### A table of films with (100) faces with ionisation energy, electron affinity and minimum direct gap

This table lists 8 films with (100) faces. For each one it gives the ionisation energy, electron affinity and minimum direct gap. All values were calculated with PBE in GPAW. Structures first, then these numbers. The structures were relaxed with LDA.

```
crystal,crystal structure,film,ionisation energy (eV),electron affinity (eV),minimum direct gap (eV)
Ga2O3(100),C2/m,17.7 Å,6.9,4.5,2.494
Bi2TeO2(100),I4/mmm,7.9 Å,4.1,3.5,1.135
ZrTiO4(100),I-4m2,3.9 Å,7.1,3.4,3.984
ScIn3Te2S2(100),–,"8 Å, S at the surface",5.6,4.7,1.037
CO2(100),P4_12_12,4.0 Å,7.4,2.8,4.642
GaIn3Te4(100),I-42m,4.1 Å,4.5,4.1,0.595
GaTlSe2(100),I4/mcm,15.6 Å,5.4,4.9,0.491
Cd2SeS(100),Pmn2_1,8.3 Å,5.9,4.1,1.800
```

For the electron affinity, the two ends are GaTlSe2(100) at 4.9 eV and CO2(100) at 2.8 eV. Put the electron affinity next to the minimum direct gap. Mostly, when one goes up, the other goes down. Here's an exception. The electron affinity of Ga2O3(100), 4.5 eV, is larger than the 3.5 eV of Bi2TeO2(100). Even so, the minimum direct gap of Ga2O3(100) is larger: 2.494 eV, where Bi2TeO2(100) has 1.135 eV. Mean electron affinity: 3.5 eV for the 4 crystals that contain oxygen, 4.5 eV for the others.